Collected here are the mean nearest-neighbour distance and density of states near the Fermi level of 12 single layers. None of the values is taken from experiment, since each was obtained in a PBEsol calculation with VASP.

```
crystal     mean nearest-neighbour distance (Å)  DOS within 0.2 eV of the Fermi level (states/eV per atom)
InC12                                      1.58                                                       0.15
TiF3                                       1.98                                                       1.01
TiVS4                                      2.35                                                       0.54
TaCrS4                                     2.37                                                       0.51
VMoSe2S2                                   2.39                                                       0.47
TiMo2Se3S3                                 2.43                                                       0.38
Ta2SnSe2S4                                 2.52                                                       0.27
VSbP2Cl2                                   2.54                                                       0.63
ReWTe4                                     2.69                                                       0.35
NbAsTe4                                    2.72                                                       0.48
NbMoTe4                                    2.73                                                       0.75
TiSnTe4                                    2.78                                                       0.47
```

No evident connection between the mean nearest-neighbour distance and the density of states near the Fermi level can be read from the table. The density of states near the Fermi level spans a range from 0.15 states/eV per atom for InC12 up to 1.01 states/eV per atom for TiF3.